Unnamed-code calculations with r2SCAN provided the volume per atom and band gap of the 6 crystals of space group R-3c in the table. The mean atomic mass given in the table derives from the formula alone.

| crystal | mean atomic mass (u) | volume per atom (Å³) | band gap (eV) |
|---|---|---|---|
| KH3F4 | 14.76 | 11.32 | 8.6 |
| N | 14.01 | 23.47 | 8.3 |
| Al2O3 | 20.39 | 8.50 | 7.1 |
| Ga2O3 | 37.49 | 9.64 | 3.5 |
| In2O3 | 55.53 | 12.75 | 1.8 |
| Zr3N2 | 60.34 | 14.46 | 0.0 |

The band gap is largest for KH3F4, at 8.6 eV, and smallest for Zr3N2, at 0.0 eV. The band gap tends to fall as the mean atomic mass rises across the table. Although KH3F4 has a higher mean atomic mass than N (14.76 u and 14.01 u), its band gap of 8.6 eV is larger than the 8.3 eV of N. Moving one element down its group gives the series Al2O3 7.1 eV, Ga2O3 3.5 eV, In2O3 1.8 eV, along which the band gap falls throughout.